This table contains calculated values of the density of states near the Fermi level and Fermi velocity for 8 crystals of three elements. The calculations were made with PBEsol in VASP. Prior to these calculations, the structures had been relaxed with PBE. Mean atomic masses are taken from the chemical formula and are not results of the calculations.

```
crystal         DOS within 0.2 eV of the Fermi level (states/eV per atom)  mean Fermi velocity (×10⁵ m/s)  mean atomic mass (u)
ScHf2V (Pmm2)                                                        1.12                            2.23                113.22
NiCuRu (I4mm)                                                        1.27                            2.73                 74.44
CrMoN2 (Pmm2)                                                        0.64                            3.42                 43.99
Ti2CN (P-3m1)                                                        0.44                            3.67                 30.44
TiVGe2 (Immm)                                                        0.62                            3.90                 61.02
HfMoN2 (P-6m2)                                                       0.44                            4.52                 75.61
WMoN2 (Imm2)                                                         0.53                            5.86                 76.95
Ti2CN (P4/mmm)                                                       0.32                            5.92                 30.44
```

Where the density of states near the Fermi level is higher, the Fermi velocity is usually lower. WMoN2 does not follow this tendency. Compared with Ti2CN (P-3m1), it has the higher density of states near the Fermi level (0.53 states/eV per atom against 0.44 states/eV per atom), but the higher Fermi velocity (5.86 ×10⁵ m/s against 3.67 ×10⁵ m/s). Among the crystals listed, the Fermi velocity is highest for Ti2CN (P4/mmm) at 5.92 ×10⁵ m/s and lowest for ScHf2V at 2.23 ×10⁵ m/s.